### Calculated gap between filled and empty levels and change in volume per atom of point defects in crystals that contain hafnium

Calculations with r2SCAN, carried out in VASP, provide the gap between filled and empty levels and change in volume per atom of the 17 point defects in crystals that contain hafnium listed in the table below.

| crystal | crystal structure | defect | gap between filled and empty levels (eV) | change in volume (%) |
|---|---|---|---|---|
| Zr3HfSi4S4 | I4mm | N-doped, cell of 24 atoms | 0.0 | -2.42 |
| Zr2HfTiO8 | C222 | 12.5% N | 1.0 | 1.60 |
| ZrHfO4 | P-4m2 | 12.5% Y | 0.0 | 1.15 |
| Mg2Hf3O8 | P6_3mc | Cu-doped, cell of 26 atoms | 0.3 | -0.42 |
| HfSn3O8 | Cmmm | Sb-doped, cell of 24 atoms | 0.0 | 1.29 |
| Hf2Si3C5 | R3m | V-doped, cell of 30 atoms | 0.0 | -2.45 |
| MgHfIn2O6 | P-3m1 | Bi-doped, cell of 40 atoms | 0.0 | 2.96 |
| HfSiO4 | I4_1/amd | Ge-doped, cell of 36 atoms | 1.6 | 4.67 |
| Zr3HfO8 | P-42m | 16.7% Y | 0.0 | 1.89 |
| HfTiO4 | Pmma | Pd-doped, cell of 24 atoms | 1.4 | 0.57 |
| ZrHf3O8 | I-42m | Cu-doped, cell of 24 atoms | 0.3 | -0.47 |
| ZrHfSi2O8 | P-4m2 | 12.5% N | 1.1 | 1.30 |
| HfO2 | P2_1/c | 6.25% N | 1.2 | 0.87 |
| Hf3Si3N8 | C2 | In-doped, cell of 28 atoms | 0.0 | 4.53 |
| ZrHfTi2O8 | P2 | Ta-doped, cell of 24 atoms | 0.0 | 1.61 |
| HfSnO4 | Pmn2_1 | In-doped, cell of 24 atoms | 0.0 | 1.38 |
| Ba4Zr2HfTiO12 | I4mm | 8.33% N | 1.0 | 1.82 |

No clear connection between the gap between filled and empty levels and the change in volume per atom can be discerned in these data. Among these crystals, the change in volume per atom is largest for Ge-doped HfSiO4 (4.67 %) and smallest for V-doped Hf2Si3C5 (-2.45 %).